# Table of change in volume per atom and maximum gap near the Fermi level for point defects in crystals that contain bismuth

This table covers 14 point defects in crystals that contain bismuth. Their change in volume per atom and maximum gap near the Fermi level were obtained from calculations with HSE06 in the unnamed plane-wave code.

```
crystal    crystal structure                      defect  change in volume (%)  max. gap near the Fermi level (eV)
TaBiO4                   P-1  Se-doped, cell of 24 atoms                 5.881                               3.124
Ti4Bi2O11               C2/m   S-doped, cell of 34 atoms                 5.337                               3.506
SrBi2O6                P-31m  Se-doped, cell of 27 atoms                 4.696                               1.613
TiBi2O5               Cmc2_1   S-doped, cell of 32 atoms                 3.576                               3.596
LaBi2IO4              P4/mmm  Mg-doped, cell of 32 atoms                 2.348                               2.303
Bi2S3O12                C2/c   P-doped, cell of 34 atoms                 1.397                               2.656
Bi2TeO2               I4/mmm                    5.56% Sb                 1.097                               0.590
BiSeO                 I4/mmm  As-doped, cell of 30 atoms                 0.103                               0.484
Bi2SeO2               I4/mmm                      10% Ga                -0.126                               1.328
La3Au3Bi4              I-43d  Ni-doped, cell of 40 atoms                -0.925                               0.611
BiFeO3                   R3c  Cu-doped, cell of 40 atoms                -0.978                               2.078
Sr2ZnBiP              P2_1/m  Ge-doped, cell of 30 atoms                -1.394                               0.618
AlCdBiTe                 R3m  Se-doped, cell of 28 atoms                -1.408                               0.588
MgBi2O6             P4_2/mnm                    12.5% As                -3.235                               1.185
```

On the whole, the maximum gap near the Fermi level increases with the change in volume per atom, though the trend admits exceptions. One departure from the trend concerns As-doped BiSeO and MgBi2O6 with 12.5% As. The change in volume per atom is 0.103 % for As-doped BiSeO and -3.235 % for MgBi2O6 with 12.5% As, while the maximum gap near the Fermi level is 0.484 eV and 1.185 eV respectively, so the maximum gap near the Fermi level of As-doped BiSeO is smaller.

Likewise, Bi2TeO2 with 5.56% Sb and Cu-doped BiFeO3 do not follow the pattern. With 1.097 %, Bi2TeO2 with 5.56% Sb has the larger change in volume per atom of the two, compared with -0.978 % for Cu-doped BiFeO3, yet the maximum gap near the Fermi level of Bi2TeO2 with 5.56% Sb (0.590 eV) is smaller than that of Cu-doped BiFeO3 (2.078 eV). The mean change in volume per atom is 1.827 % for the 11 crystals that contain oxygen and -1.242 % for all other crystals in the table. Among the crystals listed, Se-doped TaBiO4 has the largest change in volume per atom, at 5.881 %, and MgBi2O6 with 12.5% As the smallest change in volume per atom, at -3.235 %.